The table below lists the band gaps of 13 crystals of space group P2_1/c that contain oxygen, which I calculated with r2SCAN in Quantum ESPRESSO. I took the geometries from a prior relaxation with PBEsol. The mean atomic mass follows from the formula alone and is not a result of the calculations.

| crystal | band gap (eV) | mean atomic mass (u) |
|---|---|---|
| CaMgO4 | 4.1 | 21.4 |
| TiO2 | 2.7 | 26.6 |
| Sc2ZnSiO6 | 5.0 | 27.9 |
| Ni3P2O8 | 2.4 | 28.2 |
| ZrTiO4 | 2.7 | 33.8 |
| K2Zn2O3 | 2.0 | 36.7 |
| ZrO2 | 4.2 | 41.1 |
| TcO2 | 0.0 | 43.0 |
| BaPO3 | 5.8 | 43.3 |
| K2Cd2O3 | 1.0 | 50.1 |
| ZrHfO4 | 4.3 | 55.6 |
| WO3 | 1.4 | 58.0 |
| HfO2 | 4.3 | 70.2 |

- Of the crystals in the table, BaPO3 has the largest band gap (5.8 eV) and TcO2 the smallest (0.0 eV).
- The mean atomic masses show no clear dependence on the band gaps in this table.
- For the series TiO2 2.7 eV, ZrO2 4.2 eV, HfO2 4.3 eV, in which a single element moves down its group, I find a band gap that increases at each step.